The mean nearest-neighbour distance and ionisation energy shown below were computed for 9 single layers using PBE+D4 in VASP.

```
crystal   mean nearest-neighbour distance (Å)  ionisation energy (eV)
P                                       2.215                    4.90
GaSe                                    2.455                    5.84
InS                                     2.533                    6.40
GaTe                                    2.554                    5.32
InSe                                    2.660                    6.00
InTe                                    2.821                    5.47
Sb2TeSe2                                2.870                    5.41
Bi2Se2S                                 2.873                    5.97
AgI                                     2.894                    5.61
```

For these crystals, the ionisation energy and the mean nearest-neighbour distance appear to vary independently of one another. The 3 crystals that contain indium have a mean ionisation energy of 5.96 eV, compared with 5.51 eV for the rest.